**Table: surface energy, band gap, mean nearest-neighbour distance and ionisation energy for films that contain aluminium**

Below are the surface energy, band gap, mean nearest-neighbour distance and ionisation energy of 12 films that contain aluminium. None of these numbers comes from experiment. They were all calculated in the unnamed code at the r2SCAN level.

| crystal | crystal structure | film | surface energy (J/m²) | band gap (eV) | mean nearest-neighbour distance (Å) | ionisation energy (eV) |
|---|---|---|---|---|---|---|
| AlIn4Sb5(010) | Cm | 6.9 Å | 0.5 | 0.437 | 2.769 | 4.88 |
| Al2CuAgTe4(100) | I-42m | 15.2 Å | 0.8 | 0.881 | 2.581 | 5.28 |
| AlGa2SbAs2(11-20) | P3m1 | 6.2 Å | 0.7 | 0.467 | 2.476 | 5.23 |
| AlGa3As2P2(010) | Cm | 5.9 Å | 0.9 | 0.647 | 2.367 | 5.54 |
| AlGa4P5(100) | Imm2 | 3.9 Å | 0.7 | 2.307 | 2.278 | 5.93 |
| Sc4AlN5(010) | Immm | 6.6 Å | 1.3 | 0.861 | 2.155 | 3.81 |
| Y2Sc3AlN6(010) | C2/m | 9.7 Å | 2.3 | 1.057 | 2.094 | 2.84 |
| K2NaAlF6(110) | Fm-3m | 11.5 Å | 0.6 | 6.425 | 2.024 | 7.87 |
| AlGa3P2N2(010) | Cm | 3.5 Å | 0.7 | 2.845 | 1.947 | 6.00 |
| AlBiO3(11-20) | R-3 | 10.1 Å | 0.9 | 3.029 | 1.910 | 6.02 |
| AlInO3(11-20) | R3c | 7.8 Å | 1.5 | 2.374 | 1.898 | 6.79 |
| GaAlN2(11-20) | P3m1 | 4.8 Å | 2.3 | 2.008 | 1.836 | 5.60 |

Which crystal has the largest band gap? It is K2NaAlF6(110), at 6.425 eV. The smallest belongs to AlIn4Sb5(010), at 0.437 eV. A rough rule holds in this set. A larger band gap tends to come with a higher ionisation energy. Treat it as a tendency only. Not every pair follows the trend. For Y2Sc3AlN6(010) the band gap is 1.057 eV and the ionisation energy is 2.84 eV. For AlGa2SbAs2(11-20) they are 0.467 eV and 5.23 eV. So Y2Sc3AlN6(010) has the larger band gap, but its ionisation energy is lower.